Below are 14 films that contain palladium with their work function and density of states near the Fermi level, as calculated using GPAW 26.7.0 with PBEsol.

```
crystal             crystal structure                     film  work function (eV)  DOS within 0.2 eV of the Fermi level (states/eV per atom)
AuPd(11-20)                      R-3m                    8.5 Å               5.163                                                        1.0
Hf3Pd3Si2Pb(001)                    –  11 Å, Pb at the surface               4.050                                                        0.5
Ni3Pd5Pt2Ge10(100)                  –   9 Å, Pt at the surface               4.835                                                        0.4
Pd2Pt3(001)                      C2/m                    4.4 Å               5.071                                                        2.0
Ni3Pd2Si5(010)                      –   8 Å, Pd at the surface               4.875                                                        0.2
Pd2As(10-10)                    P-62m                   11.6 Å               4.866                                                        0.5
PdF2(100)                    P4_2/mnm                    4.8 Å               6.498                                                        0.9
PdSi(001)                        Pmmn                   15.0 Å               4.230                                                        0.2
PdSn4(001)                       Ccce                    6.4 Å               4.178                                                        0.5
Li2Au3Pd3(111)                      –   9 Å, Pd at the surface               4.660                                                        0.4
Ni3Pd2(001)                      Immm                    6.6 Å               4.707                                                        1.7
Ti5Ni3Pd2(010)                      –  10 Å, Pd at the surface               4.581                                                        1.3
NiPdGe2(100)                        –   9 Å, Ni at the surface               4.692                                                        0.5
Pd2Ge(10-10)                    P-62m                    5.8 Å               4.746                                                        0.3
```

At the top of the work function range sits PdF2(100) with 6.498 eV. At the bottom is Hf3Pd3Si2Pb(001) with 4.050 eV. Density of states near the Fermi level and work function do not appear to be related in any clear way here. Mean work function: 4.385 eV for the 3 crystals that contain silicon, 4.909 eV for all others.